# Crystals that contain germanium: Debye temperature and Young's modulus

The Debye temperature and Young's modulus shown for the following 12 crystals that contain germanium were obtained by calculation, with MACE-MPA-0 as the method and MACE 0.3.16 as the code.

\begin{tabular}{lrrr}
\hline
crystal & structure & elastic Debye temperature (K) & Young's modulus (GPa) \\
\hline
Si7Ge5 & Cm & 418 & 112.1 \\
TiNi2PdGe4 & Pm & 279 & 88.8 \\
Pt5RuSiGe2 & Pm & 208 & 99.6 \\
Ge7Pb & P3m1 & 253 & 75.5 \\
BaCuGe3 & Fmm2 & 230 & 62.1 \\
Ca3GeS & Pnma & 295 & 49.9 \\
ZnNi12Ge3 & Im-3m & 432 & 201.2 \\
SiGe5Sn4 & Imm2 & 216 & 53.3 \\
Ni5PtSi4Ge2 & Pm & 382 & 155.1 \\
PtIrGe2 & Pmn2\_1 & 281 & 164.7 \\
HfGe2SnO8 & I-4 & 473 & 192.0 \\
GePb4C3 & P-43m & 204 & 68.5 \\
\hline
\end{tabular}

In most cases, a crystal whose Young's modulus is higher also has a higher Debye temperature. For Pt5RuSiGe2 and Ca3GeS, the relation is reversed. The Young's modulus of Pt5RuSiGe2 is higher (99.6 GPa against 49.9 GPa), but its Debye temperature is lower (208 K against 295 K).

On average, the Young's modulus is 148.4 GPa for the 3 crystals that contain nickel, and 97.5 GPa for the rest. Among these crystals, ZnNi12Ge3 has the highest Young's modulus (201.2 GPa) and Ca3GeS the lowest (49.9 GPa). These results say nothing about whether each crystal can actually be made. Some are known only from calculations.